### Crystals that contain tin and their Young's modulus, formation energy and maximum zone-centre phonon frequency without LO shift

We ran PET-MAD-S 1.6 calculations in UPET 0.3.1 on 15 crystals that contain tin, and what you see in the table are the resulting Young's modulus, formation energy and maximum zone-centre phonon frequency without LO shift. Calculations of this kind do not show whether all of these crystals can be made, and some of them exist only on paper.

| crystal | Young's modulus (GPa) | formation energy (eV/atom) | max. phonon at Γ, no LO shift (cm⁻¹) |
|---|---|---|---|
| Si2Ge3SnN8 (C2) | 275.7 | -0.4033 | 937.38 |
| Si4SnC5 (I-4m2) | 361.1 | -0.0488 | 874.09 |
| GeSn2N4 (P2_1/m) | 115.6 | 0.1052 | 843.66 |
| Si3SnC4 (P-43m) | 369.1 | 0.0314 | 829.08 |
| Sn5PbC6 (P3m1) | 197.6 | 0.8552 | 633.26 |
| Ge5Sn4C (R3m) | 54.1 | 0.4117 | 600.44 |
| Si2Ge3Sn (P3m1) | 93.4 | 0.0673 | 401.71 |
| Ti2SiSn (Pmn2_1) | 119.8 | -0.4056 | 356.01 |
| SiSn (zinc blende) | 71.1 | 0.1618 | 336.55 |
| MgSnTeSe (P3m1) | 14.8 | -0.6465 | 239.15 |
| ScCuSn (half-Heusler) | 130.9 | -0.5909 | 225.90 |
| Cu3Au5Sn8 (P2/m) | 67.1 | -0.0781 | 223.27 |
| CuAu2Sn3 (P6_3/mcm) | 42.7 | -0.0565 | 192.28 |
| GeSn2Te2Se (P3m1) | 44.7 | -0.2276 | 163.03 |
| GeSnS2 (P4/mmm) | 76.9 | -0.2647 | 118.43 |

A crystal with a higher Young's modulus here usually also has a higher maximum zone-centre phonon frequency without LO shift, though it isn't a strict rule. If you compare ScCuSn with Ge5Sn4C, it goes against the trend. ScCuSn has the higher Young's modulus (130.9 GPa against 54.1 GPa), and still its maximum zone-centre phonon frequency without LO shift (225.90 cm⁻¹) is lower than that of Ge5Sn4C (600.44 cm⁻¹). Another case of the same kind is GeSnS2 next to MgSnTeSe. Here GeSnS2 sits at 76.9 GPa in Young's modulus and MgSnTeSe at 14.8 GPa, so GeSnS2 is the one whose Young's modulus is higher. Even so, GeSnS2 has a maximum zone-centre phonon frequency without LO shift of 118.43 cm⁻¹, which is lower than the 239.15 cm⁻¹ of MgSnTeSe. Among these crystals, Si2Ge3SnN8 has the highest maximum zone-centre phonon frequency without LO shift, 937.38 cm⁻¹, while GeSnS2 has the lowest, 118.43 cm⁻¹. Take the 4 crystals that contain carbon. Their mean maximum zone-centre phonon frequency without LO shift is 734.22 cm⁻¹. For the remaining crystals it's 367.03 cm⁻¹.